Crystals of space group Cm: minimum direct gaps

Using VASP 6.6.1 with HSE03, the minimum direct gaps were calculated for 9 crystals of space group Cm. The table below shows what came out. The atomic positions and cell shapes come from an earlier relaxation with PBE. Unlike the other columns, the mean atomic mass needs no calculation of this kind. We can work it out from the formula alone.

```
crystal    minimum direct gap (eV)  mean atomic mass (u)
Cd5Pb3Te8                    1.632                   138
Cd5Hg3Te8                    0.512                   137
In4As3P                      0.225                    89
Ga4As3P                      1.177                    67
Si3Ge7                       1.179                    59
SiGe                         1.474                    50
Al4As3P                      2.280                    45
Y2GeSnO7                     4.786                    44
SiGeN2O                      5.031                    29
```

The crystal with the largest minimum direct gap is SiGeN2O (5.031 eV), and the one with the smallest minimum direct gap is In4As3P (0.225 eV). There is a tendency in the table: where the mean atomic mass is higher, the minimum direct gap is usually smaller. It is a tendency, not a strict law, so some crystals may not follow it. We can see an exception when we compare Cd5Pb3Te8 with Ga4As3P. Cd5Pb3Te8 has the higher mean atomic mass (138 u against 67 u), and yet its minimum direct gap of 1.632 eV is larger than the 1.177 eV of Ga4As3P.